Calculated elastic constant C13, shear modulus and elastic constant C44 for a set of crystals that contain oxygen

This screening covered 17 crystals that contain oxygen. Their elastic constant C13, shear modulus and elastic constant C44 were computed with SevenNet-0 in SevenNet 0.13.0 and are collected in the table. The mean atomic mass column needs no calculation, since it is fixed by the formula of each crystal.

```
crystal               mean atomic mass (u)  C13 (GPa)  shear modulus (GPa)  C44 (GPa)
NaLiI6O16 (P-4)                      43.64         13                  6.5        5.3
KBa4Bi3O (I4/mcm)                   136.82         15                 11.9       12.1
K2Al2SO3 (R-3m)                      26.53         27                 24.9       16.7
WPb2TeO8 (I-4)                       71.15         49                 18.4       17.4
MgZn4CdO6 (P3m1)                     41.19         82                 33.0       26.3
ZrHf2NbO8 (P-42m)                    55.76         92                 38.6       26.5
GeSnCO (R3m)                         54.84         59                 19.5       28.6
AlRuBi2O6 (P4/mmm)                   64.20        151                 41.5       31.2
ZnCd4O5 (R-3m)                       59.50        110                 37.3       41.3
Zn4AlInO7 (P6_3/mmc)                 39.64        106                 46.6       42.1
MgZnCdO3 (P3m1)                      41.68        108                 51.7       45.1
Al3InC2O2 (P3m1)                     31.47         86                 49.7       50.6
BaSr2Nb3O9 (P4/mmm)                  49.02        101                 69.5       51.9
Sr3Ru2SnO9 (P4/mmm)                  48.51        105                 63.1       59.2
AlIn3O6 (R3)                         46.74        104                 64.2       59.8
Li2TaSbO6 (R3)                       41.26         89                 89.2      106.0
Zr3GeO8 (R-3m)                       39.52        172                 79.8      143.4
```

At the two ends of the elastic constant C44 range stand Zr3GeO8, at the top with 143.4 GPa, and NaLiI6O16, at the bottom with 5.3 GPa. In this set, a higher elastic constant C44 generally comes with a higher shear modulus, although the relation is not strict. Compare GeSnCO and MgZn4CdO6. The elastic constant C44 of GeSnCO (28.6 GPa) is higher than that of MgZn4CdO6 (26.3 GPa), but the shear modulus of GeSnCO (19.5 GPa) is lower than that of MgZn4CdO6 (33.0 GPa).

It should be kept in mind that such calculations cannot tell us whether every one of these crystals can actually be made. Some are known only on paper.